### Overview of crystals of space group Immm with calculated shear modulus and lattice parameter b

The table lists the shear modulus and lattice parameter b of 8 crystals of space group Immm, calculated with EAM in LAMMPS.

\begin{tabular}{lrr}
\hline
crystal & shear modulus (GPa) & b (Å) \\
\hline
Co5NiPt2 & 58 & 5.1552 \\
CoNi5Pt2 & 67 & 5.1134 \\
FeCo5NiPt & 56 & 5.0436 \\
NiAg2 & 38 & 3.8822 \\
Fe2NiCu2 & 42 & 3.6484 \\
Ni2Pd & 51 & 3.5994 \\
Co2Ni2Cu & 72 & 3.5506 \\
Ni4Pd & 61 & 3.5422 \\
\hline
\end{tabular}

In this table, the shear modulus and the lattice parameter b show no clear relation. Among the 4 crystals that contain cobalt, the mean shear modulus is 63 GPa, against 48 GPa for all other entries.